**Elastic constant C13, transverse speed of sound and mean nearest-neighbour distance for a set of crystals that contain aluminium**

The table below gives the elastic constant C13, transverse speed of sound and mean nearest-neighbour distance of 7 crystals that contain aluminium, calculated with vdW-DF-C09 in SIESTA. I should add that the mean atomic mass comes from the formula, not from the calculations.

```
crystal	structure	mean atomic mass (u)	C13 (GPa)	transverse speed of sound (km/s)	mean nearest-neighbour distance (Å)
GaAlSb2	R3m	85	27.71	2.47	2.67
AlPSe4	I-4	62	28.11	2.02	2.30
GaAlAs2	R3m	62	35.19	3.02	2.47
AlP	wurtzite	29	41.61	4.31	2.38
Al2PN	R3m	25	64.43	4.53	2.04
ScAlIn2O6	R3	40	111.16	3.60	2.00
Al2Ru	I4/mmm	52	115.92	4.51	2.60
```

- The elastic constant C13 and the transverse speed of sound tend to rise together: crystals with a higher elastic constant C13 mostly show a higher transverse speed of sound.
- This does not hold for AlPSe4 and GaAlSb2. The elastic constant C13 of AlPSe4 is higher, at 28.11 GPa against 27.71 GPa, but its transverse speed of sound is lower, at 2.02 km/s against 2.47 km/s.
- In the table, Al2Ru has the highest elastic constant C13 and GaAlSb2 the lowest elastic constant C13, with values of 115.92 GPa and 27.71 GPa respectively.